Data for crystals of space group P-62m that contain nitrogen: density and mean nearest-neighbour distance

I used VASP with PBE to calculate the density and mean nearest-neighbour distance of 17 crystals of space group P-62m that contain nitrogen. The table collects the results.

| crystal | density (g/cm³) | mean nearest-neighbour distance (Å) |
|---|---|---|
| Sr2H3NO6 | 3.42 | 1.35 |
| Ba2H3NO6 | 3.87 | 1.38 |
| Ba2H3S6N | 3.02 | 1.78 |
| Ba2H3Se6N | 4.23 | 1.93 |
| VN | 5.77 | 1.93 |
| NbVCrN3 | 6.54 | 1.95 |
| NbAlWN3 | 8.80 | 1.96 |
| Ta2VN3 | 11.46 | 2.01 |
| Cr2MoN3 | 7.60 | 2.07 |
| Ta2RuN3 | 12.47 | 2.07 |
| NbN | 7.69 | 2.09 |
| Ta2NbN3 | 11.92 | 2.10 |
| TaNb3V2N6 | 8.74 | 2.16 |
| Nb2RuN3 | 8.61 | 2.18 |
| TaNb2N3 | 10.54 | 2.21 |
| Zr2HfTa3N6 | 12.10 | 2.23 |
| TaNbN2 | 11.46 | 2.24 |

I find that a larger mean nearest-neighbour distance usually goes with a higher density here. I note TaNb2N3 and Ta2RuN3 as one departure from the rule. The mean nearest-neighbour distance of TaNb2N3 (2.21 Å) is larger than that of Ta2RuN3 (2.07 Å), and still its density, 10.54 g/cm³, is lower than 12.47 g/cm³. With a mean nearest-neighbour distance of 2.07 Å for Cr2MoN3 and 2.10 Å for Ta2NbN3, the two are close in mean nearest-neighbour distance. Their density, however, is 7.60 g/cm³ and 11.92 g/cm³.

The densities here are probably slightly too low, since PBE usually gives volumes slightly larger than measured.